## Computed Fermi velocity and mean nearest-neighbour distance for a set of crystals of space group R-3m that contain nitrogen

This table gives calculated Fermi velocity and mean nearest-neighbour distance for 13 crystals of space group R-3m that contain nitrogen. The method is r2SCAN, and the program is VASP 6.6.1.

| crystal | mean Fermi velocity (×10⁵ m/s) | mean nearest-neighbour distance (Å) |
|---|---|---|
| HfTiN2 | 6.5 | 2.188 |
| Hf2CN | 9.5 | 2.281 |
| In2TeN | 8.0 | 2.630 |
| ZrMoN2 | 4.9 | 2.228 |
| Mo2N | 4.1 | 2.148 |
| TiAlN2 | 5.0 | 2.050 |
| TiSiN2 | 4.0 | 1.979 |
| Ti2N | 3.0 | 2.075 |
| Zr2CN | 8.5 | 2.322 |
| ZrVN2 | 4.3 | 2.159 |
| V2N | 3.2 | 1.992 |
| ZrWN2 | 6.2 | 2.213 |
| WMoN2 | 5.1 | 2.170 |

There is a tendency for the Fermi velocity to be higher in crystals whose mean nearest-neighbour distance is larger. The tendency does not hold for In2TeN and Hf2CN. The mean nearest-neighbour distance of In2TeN is larger (2.630 Å against 2.281 Å), but its Fermi velocity is lower (8.0 ×10⁵ m/s against 9.5 ×10⁵ m/s). The mean nearest-neighbour distance ranges from 1.979 Å for TiSiN2 to 2.630 Å for In2TeN.